Each of the 17 crystals of three elements below is given with its effective hole mass and minimum direct gap. These were calculated with PBE+D3 in VASP. All calculations start from structures relaxed with PBE+D3(BJ).

| crystal | structure | hole mass (mₑ) | minimum direct gap (eV) |
|---|---|---|---|
| GaIn3Se4 | P3m1 | 0.13 | 0.35 |
| In6Se5S | Cm | 0.13 | 0.38 |
| InSb3S6 | R3m | 0.73 | 0.43 |
| In3Se2S | Cm | 0.16 | 0.47 |
| Sb4Te3S3 | Cm | 0.25 | 0.57 |
| Ga6Se5S | Cm | 0.23 | 0.87 |
| CdPbTe2 | R3m | 0.39 | 0.88 |
| GaInS2 | P6_3mc | 0.31 | 1.00 |
| GaInS2 | P-6m2 | 0.35 | 1.04 |
| MgSbSe3 | R-3 | 0.90 | 1.08 |
| SnSeS | P3m1 | 0.68 | 1.24 |
| Ga4SeS3 | P3m1 | 0.35 | 1.33 |
| Al2SeS | P6_3mc | 0.51 | 2.35 |
| MgZnBr4 | P2/m | 1.14 | 3.40 |
| CaMg2I6 | C2/m | 0.64 | 3.46 |
| MgCdCl4 | C2/m | 1.48 | 4.10 |
| SrIF | P4/nmm | 0.87 | 4.38 |

Crystals with a larger effective hole mass mostly have a larger minimum direct gap too. Not every pair fits. For InSb3S6 the effective hole mass is 0.73 mₑ, for GaInS2 (P-6m2) it is 0.35 mₑ, so InSb3S6 has the larger effective hole mass. Its minimum direct gap, 0.43 eV, is still smaller than that of GaInS2 (P-6m2), 1.04 eV.